Crystals that contain palladium, calculated elastic constant C44, formation energy and Fermi velocity

Calculations with PBEsol in the unnamed plane-wave code gave elastic constant C44, formation energy and Fermi velocity for 7 crystals that contain palladium, as tabulated below.

```
crystal,structure,C44 (GPa),formation energy (eV/atom),mean Fermi velocity (×10⁵ m/s)
GaAuPdSn,P3m1,52.87,-0.35,8.89
AgPdSnSb,P3m1,33.80,-0.26,8.54
La2CuPd,P4/mmm,13.02,-0.38,3.89
LiPd2Sn,Heusler,62.97,-0.67,8.71
PdSi2,fluorite,23.35,-0.29,7.80
NiPdSn2,P-3m1,75.77,-0.42,7.51
MnFePdSi,F-43m,99.19,-0.28,4.20
```

The highest elastic constant C44 in the table belongs to MnFePdSi at 99.19 GPa, the lowest to La2CuPd at 13.02 GPa. Across these crystals, formation energy and elastic constant C44 vary without a clear connection.